Crystals that contain strontium: calculated density, band gap and volume per atom

The density, band gap and volume per atom of 12 crystals that contain strontium were calculated with PBE, using Quantum ESPRESSO, and are collected in the table.

| crystal | structure | density (g/cm³) | band gap (eV) | volume per atom (Å³) |
|---|---|---|---|---|
| SrLi8CdB4O12 | P2/m | 2.97 | 3.575 | 10.6 |
| BaSr3Zr4O12 | Pm | 5.52 | 3.572 | 14.4 |
| SrZrAl2O6 | R32 | 5.18 | 3.516 | 10.5 |
| SrCd3F8 | Pm-3m | 5.51 | 3.345 | 14.5 |
| SrCaTiSnO6 | I-4 | 5.16 | 2.882 | 12.6 |
| SrSc2HfO6 | P4/mmm | 5.86 | 1.723 | 12.8 |
| Sr2VGaO6 | Fm-3m | 5.56 | 1.473 | 11.7 |
| Sr3BiN | Pm-3m | 5.58 | 0.295 | 28.9 |
| KSrN | P4_2/mmc | 2.86 | 0.000 | 27.2 |
| SrTiNi2Sb2 | R3m | 6.33 | 0.000 | 21.7 |
| SrHfRu2Ge2 | Pmn2_1 | 8.75 | 0.000 | 19.4 |
| SrAgAs | P6_3/mmc | 5.89 | 0.000 | 25.4 |

Sr3BiN has the largest volume per atom in the table (28.9 Å³), and SrZrAl2O6 the smallest volume per atom (10.5 Å³). In most cases, the band gap is smaller where the volume per atom is larger. BaSr3Zr4O12 and Sr2VGaO6 depart from this tendency. BaSr3Zr4O12 has the larger volume per atom (14.4 Å³ against 11.7 Å³), yet its band gap (3.572 eV) is larger than that of Sr2VGaO6 (1.473 eV). Another exception is found in Sr3BiN relative to SrTiNi2Sb2: the volume per atom is larger for Sr3BiN (28.9 Å³ versus 21.7 Å³), whereas the band gap is larger for Sr3BiN (0.295 eV versus 0.000 eV).